Crystals that contain arsenic, calculated density and elastic constant C33

The density and elastic constant C33 shown here for 10 crystals that contain arsenic are calculated values. The unnamed code was used, with PBEsol as the method.

```
crystal,structure,density (g/cm³),C33 (GPa)
SrCa2As2,P-3m1,3.56,44.23
Ga2AsP,P-4m2,4.77,121.73
Al5As2P3,I-4m2,2.93,118.60
ZnSnAsP,R3m,5.11,113.78
Ta2V2Si4As3P,I4mm,7.85,365.34
Y3Sc2InAs6,P3m1,5.72,132.46
InAs,wurtzite,5.58,108.03
Al2Ga2Sb3As,R3m,4.83,112.23
ZnGeAs2,I-42d,5.34,104.35
Al3GaInAs5,R3m,4.46,134.39
```

The highest density in the table is found for Ta2V2Si4As3P (7.85 g/cm³), the lowest for Al5As2P3 (2.93 g/cm³). No clear relation between density and elastic constant C33 is seen in this table.